Calculated band gaps across crystals of space group R-3

Using PBE+D3 in GPAW 26.7.0, we calculated the band gaps of 6 crystals of space group R-3, and the results are listed below. Structure relaxation was done separately, with PBEsol, ahead of the calculations reported here. The column for mean atomic mass is taken from the formula of each crystal, not from the calculations.

| crystal | band gap (eV) | mean atomic mass (u) |
|---|---|---|
| CdSnO3 | 1.2 | 55.82 |
| CaCdC2O6 | 3.6 | 27.25 |
| CaZnC2O6 | 4.1 | 22.55 |
| CaMgC2O6 | 5.1 | 18.44 |
| LiBiO3 | 1.2 | 52.78 |
| GaInO3 | 1.7 | 46.51 |

Splitting the table, the 3 entries that contain calcium come out at a mean band gap of 4.3 eV, compared with 1.4 eV for the remainder. In most cases, the crystals with a higher mean atomic mass show a smaller band gap.

These calculations do not tell us whether all of these crystals can actually be made, and some of them exist only on paper.